Listed below are the maximum shift of a host atom and outward shift of the neighbours of 9 indium vacancies. The values were calculated with the unnamed code at the r2SCAN level.

```
crystal     crystal structure                                                                  defect  max. shift of a host atom (Å)  mean outward shift of neighbours (Å)
AlIn5Sb6                 Pmm2                              In vacancy (site 3 of 3), cell of 23 atoms                          0.427                                -0.362
AlGa2InAs4              P-4m2                                            In vacancy, cell of 63 atoms                          0.369                                -0.329
Ga5In2P7                 Imm2                                            In vacancy, cell of 27 atoms                          0.301                                -0.207
In2Ni9Sb               P4/mmm                                            In vacancy, cell of 47 atoms                          0.132                                -0.118
KIn9Co2                P6/mmm                             In vacancy (10-fold site), cell of 23 atoms                          0.162                                -0.044
RbIn2Au4               I4/mcm                                            In vacancy, cell of 27 atoms                          0.093                                -0.025
Sc3InO                  Pm-3m                                            In vacancy, cell of 34 atoms                          0.027                                 0.004
ScAlInN3                P-3m1                              In vacancy (site 2 of 2), cell of 47 atoms                          0.140                                 0.103
YSc2InN4                I-4m2  In vacancy, −0.75% biaxial strain in the (001) plane, cell of 39 atoms                          0.139                                 0.129
```

As a general tendency, crystals whose maximum shift of a host atom is larger have a smaller outward shift of the neighbours. One counterexample is found in the In vacancy in ScAlInN3, whose maximum shift of a host atom is larger than that of the In vacancy in In2Ni9Sb (0.140 Å against 0.132 Å) while its outward shift of the neighbours is larger (0.103 Å against -0.118 Å). A further exception was found for the In vacancy in YSc2InN4 and the In vacancy in RbIn2Au4. The larger maximum shift of a host atom was obtained for the In vacancy in YSc2InN4 (0.139 Å against 0.093 Å), yet its outward shift of the neighbours (0.129 Å) is larger than that of the In vacancy in RbIn2Au4 (-0.025 Å). For the 3 crystals that contain aluminium, the maximum shift of a host atom averages 0.312 Å, against 0.142 Å for all other entries.